# Table of change in volume per atom and distance to the site's neighbours for point defects in crystals that contain nitrogen

The following change in volume per atom and distance to the site's neighbours of 6 point defects in crystals that contain nitrogen were calculated with the unnamed code at the HSE12 level.

```
crystal,crystal structure,defect,change in volume (%),mean distance to neighbours (Å)
Y2C3N6,C2/m,"Ga-doped, cell of 33 atoms",2.20,1.7188
InN,wurtzite,"Cr-doped, cell of 48 atoms",-0.99,1.8973
Ti2N,rutile,25% V,-4.11,1.9801
MoN,P6_3/mmc,"Ta-doped, cell of 32 atoms",0.58,2.1268
Nb4N5,I4/m,20% P,11.32,2.3827
Ba6NO3F2,C2/m,"La-doped, cell of 36 atoms",-1.33,2.5724
```

The change in volume per atom and the distance to the site's neighbours show no clear relation in this table.